The table lists the band gaps of 18 crystals that contain oxygen, calculated with rSCAN in VASP. Before these calculations, the crystal structures were relaxed with PBEsol. The mean atomic mass needed no calculation beyond the formula.

| crystal | structure | mean atomic mass (u) | band gap (eV) |
|---|---|---|---|
| ScAlO3 | R32 | 24.0 | 5.0 |
| KBe2BO3F2 | R32 | 17.1 | 6.8 |
| ZrO2 | P4_2/nmc | 41.1 | 4.6 |
| ScNbO2 | R-3m | 42.5 | 0.0 |
| Bi2O3 | R-3c | 93.2 | 2.4 |
| TaBO4 | I4_1/amd | 42.6 | 4.0 |
| Nb3WO8 | C2/m | 49.2 | 0.0 |
| Ba2CuWO6 | Fm-3m | 61.8 | 0.0 |
| Sr2TiPbO6 | P4mm | 52.6 | 1.2 |
| LiCrO2 | C2/m | 22.7 | 2.5 |
| ZnSnO3 | R-3 | 46.4 | 2.1 |
| La5ScO9 | R3 | 58.9 | 4.2 |
| ZrHfCd2O6 | P4/mmm | 59.1 | 0.0 |
| CaLiSnHO4 | P2_1 | 28.8 | 3.2 |
| PbSbO3 | Fm-3m | 75.4 | 0.2 |
| TiSiO4 | I-4 | 23.3 | 4.5 |
| ZnGa4CdO8 | F-43m | 41.8 | 2.6 |
| YSc2AlO6 | P-6m2 | 30.2 | 4.0 |

La5ScO9 (58.9 u) and ZrHfCd2O6 (59.1 u) were close in mean atomic mass but far apart in band gap, at 4.2 eV and 0.0 eV. Where the mean atomic mass was higher, the band gap was usually smaller. Bi2O3 and ScNbO2 went against this. Bi2O3 had the higher mean atomic mass, 93.2 u against 42.5 u, but its band gap, 2.4 eV, was larger than the 0.0 eV of ScNbO2.